### Crystals of space group C2/c that contain oxygen: band gap on the k-point mesh and maximum atomic spin moment

Below are calculated band gap on the k-point mesh and maximum atomic spin moment for 10 crystals of space group C2/c that contain oxygen. Method: r2SCAN, program: VASP 6.6.1. All structures come from an earlier relaxation with PBE+U. A gap below 0.1 eV counts as zero. No calculation is behind the mean atomic mass. It is read off the formula.

| crystal | mean atomic mass (u) | gap on the k-point mesh (eV) | max. spin moment of an atom (μB) |
|---|---|---|---|
| NbMnGaO5 | 37 | 2.15 | 4.6 |
| Ba2CoO3 | 64 | 1.50 | 2.5 |
| CoTeO2F2 | 43 | 1.37 | 2.7 |
| MnTlO2F2 | 55 | 1.07 | 3.8 |
| NiAg2P2O7 | 37 | 1.06 | 1.7 |
| K2Mn2CoO4 | 35 | 0.98 | 4.3 |
| Cs3Cr2O2F7 | 48 | 0.65 | 2.1 |
| BaVP2O8 | 32 | 0.61 | 1.0 |
| NiCu2As2O7 | 37 | 0.00 | 1.6 |
| CrCdGeO5 | 40 | 0.00 | 2.2 |

The largest maximum atomic spin moment belongs to NbMnGaO5 (4.6 μB), the smallest to BaVP2O8 (1.0 μB). Crystals with a larger maximum atomic spin moment mostly have a larger band gap on the k-point mesh as well, though not in every case. Compare K2Mn2CoO4 and Ba2CoO3: K2Mn2CoO4 has a maximum atomic spin moment of 4.3 μB and Ba2CoO3 one of 2.5 μB, so K2Mn2CoO4 has the larger maximum atomic spin moment. Its band gap on the k-point mesh is smaller, though: 0.98 eV for K2Mn2CoO4, 1.50 eV for Ba2CoO3.